**Calculated band gaps of crystals of space group Cm**

For 10 crystals of space group Cm I computed the band gaps with r2SCAN in VASP 6.6.1. The table gives the results. The calculations start from structures previously relaxed with PBE. The mean atomic mass requires no calculation beyond the formula itself.

| crystal | mean atomic mass (u) | band gap (eV) |
|---|---|---|
| SiGe2Sn | 73.0 | 0.00 |
| B2PN | 16.7 | 0.33 |
| Si7Ge3 | 41.4 | 0.73 |
| Ge3C2 | 48.4 | 0.00 |
| AlGa3Sb3P | 79.1 | 0.25 |
| AlGa3As3P | 61.5 | 1.14 |
| Sc3CoBC3 | 30.1 | 0.00 |
| Hf3GeO8 | 61.3 | 3.55 |
| AlGa3Bi3P | 111.8 | 0.00 |
| CoCu | 61.2 | 0.00 |

There is no clear pattern connecting the mean atomic mass with the band gap in these data.